The 15 films that contain oxygen in the table were treated with PBE+rVV10L in VASP, and their band gap and electron affinity are given as calculated. Structural relaxation preceded these calculations and used PBEsol.

```
crystal           crystal structure                     film  band gap (eV)  electron affinity (eV)
CoSbO4(110)                    Imma                    4.2 Å            0.5                    5.20
Cu2O(111)                     Pn-3m                    9.8 Å            0.5                    4.32
GeO2(001)                    rutile                    8.7 Å            0.6                    6.41
ZnO(10-10)                 wurtzite                    5.6 Å            1.3                    4.55
Mg2ZnO3(10-10)                P-3m1                    5.2 Å            1.3                    4.29
Ca2SnO4(100)                   Pbam                    8.6 Å            1.6                    4.06
LiInO2(100)                I4_1/amd                    6.5 Å            1.8                    3.61
ScGa2InO6(10-10)              P-3m1                    5.7 Å            2.1                    4.57
Al2O3(001)                     C2/m                   21.9 Å            2.9                    3.73
Li2O(111)                         –  13 Å, Li at the surface            2.9                    1.10
SiO2(001)                  P4_32_12                    7.0 Å            3.5                    4.61
ZrHfO4(010)                      Pc                   15.1 Å            3.5                    3.60
MgZr2O5(001)                   Cmcm                   15.6 Å            3.7                    1.65
MgGeO3(0001)                    R-3                   18.3 Å            3.8                    2.05
ZrGeO4(001)                  I4_1/a                    7.9 Å            3.8                    3.70
```

Ordered by electron affinity, the crystals fall roughly into the reverse order of band gap. One departure from this trend concerns SiO2(001) and Ca2SnO4(100). Although the electron affinity of SiO2(001) is larger (4.61 eV versus 4.06 eV), its band gap is larger (3.5 eV versus 1.6 eV). The electron affinity is 4.57 eV for ScGa2InO6(10-10) and 4.61 eV for SiO2(001), nearly equal, whereas the band gap is clearly different at 2.1 eV and 3.5 eV respectively.